# Crystals of space group I-4m2 and their mean nearest-neighbour distance, minimum direct gap and effective hole mass

Below you will find 16 crystals of space group I-4m2. Their mean nearest-neighbour distance, minimum direct gap and effective hole mass were computed with LAK in VASP.

<table>
<tr><th>crystal</th><th>mean nearest-neighbour distance (Å)</th><th>minimum direct gap (eV)</th><th>hole mass (mₑ)</th></tr>
<tr><td>HfSi2GeO8</td><td>1.69</td><td>2.26</td><td>1.92</td></tr>
<tr><td>HfSi2SnO8</td><td>1.71</td><td>3.86</td><td>2.23</td></tr>
<tr><td>Ga3B2N5</td><td>1.78</td><td>3.57</td><td>0.53</td></tr>
<tr><td>Hf2TiSiO8</td><td>1.79</td><td>4.18</td><td>4.65</td></tr>
<tr><td>Si2C3</td><td>1.82</td><td>2.35</td><td>0.57</td></tr>
<tr><td>YTaGe2O8</td><td>1.83</td><td>4.43</td><td>2.77</td></tr>
<tr><td>ZrHf2SiO8</td><td>1.84</td><td>4.78</td><td>3.00</td></tr>
<tr><td>NbGaO4</td><td>1.99</td><td>2.41</td><td>1.43</td></tr>
<tr><td>Si9Sn</td><td>2.40</td><td>0.80</td><td>0.23</td></tr>
<tr><td>Al5As2P3</td><td>2.41</td><td>2.36</td><td>0.37</td></tr>
<tr><td>Si5Sn</td><td>2.42</td><td>0.80</td><td>0.21</td></tr>
<tr><td>HfTiS4</td><td>2.45</td><td>0.95</td><td>0.98</td></tr>
<tr><td>Mg5SeS4</td><td>2.47</td><td>4.10</td><td>1.07</td></tr>
<tr><td>Al2In3P5</td><td>2.49</td><td>2.05</td><td>0.31</td></tr>
<tr><td>Al5Sb3As2</td><td>2.60</td><td>1.37</td><td>0.23</td></tr>
<tr><td>In5As4P</td><td>2.66</td><td>0.44</td><td>0.08</td></tr>
</table>

The minimum direct gap ranges from 0.44 eV for In5As4P up to 4.78 eV for ZrHf2SiO8. If you compare pairs of crystals, the one with the larger minimum direct gap mostly also has the larger effective hole mass. The tendency does not hold for Ga3B2N5 and HfSi2GeO8. The minimum direct gap of Ga3B2N5 is 3.57 eV and that of HfSi2GeO8 is 2.26 eV, but the effective hole mass of Ga3B2N5 (0.53 mₑ) is smaller than that of HfSi2GeO8 (1.92 mₑ). The mean minimum direct gap is 3.65 eV for the 6 crystals that contain oxygen and 1.88 eV for all others.